Computed formation energy and minimum optical phonon frequency for a set of crystals of space group C2/m

The entries of the following table give the formation energy and minimum optical phonon frequency of 8 crystals of space group C2/m, as computed with PET-MAD-S 1.6 in UPET 0.3.1.

```
crystal     formation energy (eV/atom)  min. optical phonon at Γ (cm⁻¹)
In3Cu2                           0.108                             38.1
RuWSi4                          -0.220                             84.9
CdSn5Se6                        -0.454                            -43.0
ScAl2In3N6                      -0.714                            140.4
TiTa2NbC4                       -0.836                            105.2
Hf4TiC5                         -1.091                            120.9
Sc4GaN5                         -1.797                            108.8
ZrTi4N5                         -1.955                            165.3
```

- The minimum optical phonon frequency and the formation energy broadly move in opposite directions. Where the minimum optical phonon frequency is higher, the formation energy is usually lower.
- Comparing ScAl2In3N6 with Sc4GaN5 shows a departure from the tendency: ScAl2In3N6 has the higher minimum optical phonon frequency (140.4 cm⁻¹ versus 108.8 cm⁻¹) but the higher formation energy (-0.714 eV/atom versus -1.797 eV/atom).
- Among all entries, the highest minimum optical phonon frequency is found for ZrTi4N5 and the lowest minimum optical phonon frequency for CdSn5Se6, with values of 165.3 cm⁻¹ and -43.0 cm⁻¹ respectively.
- Averaged over the 3 crystals that contain nitrogen, the minimum optical phonon frequency is 138.2 cm⁻¹, compared with 61.2 cm⁻¹ for the others.

An imaginary phonon frequency is shown in the table as a negative value. Any such value means that this form of the structure is not stable.